### Crystals of two elements: mean nearest-neighbour distance and minimum optical phonon frequency

The data cover 7 crystals of two elements. Their mean nearest-neighbour distance and minimum optical phonon frequency were computed in UPET 0.3.1 at the PET-MAD-S 1.6 level. The mean atomic mass was taken from the formula, not from the calculations.

| crystal | structure | mean atomic mass (u) | mean nearest-neighbour distance (Å) | min. optical phonon at Γ (cm⁻¹) |
|---|---|---|---|---|
| Ti7Nb | Im-3m | 53.5 | 2.828 | −138.69 |
| Au3Pb | Pmmn | 199.5 | 2.862 | 16.89 |
| La5Sb3 | P6_3/mcm | 132.5 | 3.259 | 55.83 |
| Si2Sn | Imm2 | 58.3 | 2.441 | 75.46 |
| OsSb2 | Pnnm | 144.6 | 2.657 | 94.58 |
| TiGa | P4/mmm | 58.8 | 2.797 | 197.22 |
| SiC | Pmm2 | 20.0 | 1.835 | 203.50 |

Crystals with a larger mean nearest-neighbour distance mostly have a lower minimum optical phonon frequency. This is a tendency, and exceptions occur. La5Sb3 and Ti7Nb go against this tendency. La5Sb3 has the larger mean nearest-neighbour distance of the two (3.259 Å against 2.828 Å). Yet its minimum optical phonon frequency is higher (55.83 cm⁻¹ against −138.69 cm⁻¹). TiGa is a further exception. Its mean nearest-neighbour distance is larger than that of Si2Sn, at 2.797 Å against 2.441 Å. Its minimum optical phonon frequency is nevertheless higher, at 197.22 cm⁻¹ against 75.46 cm⁻¹. The highest minimum optical phonon frequency in the table belongs to SiC, at 203.50 cm⁻¹. The lowest belongs to Ti7Nb, at −138.69 cm⁻¹. The mean nearest-neighbour distance is almost equal for Ti7Nb (2.828 Å) and TiGa (2.797 Å). The minimum optical phonon frequency is −138.69 cm⁻¹ for Ti7Nb and 197.22 cm⁻¹ for TiGa.

In this table, a negative phonon frequency stands for an imaginary one. Such a mode indicates that the structure is unstable as given.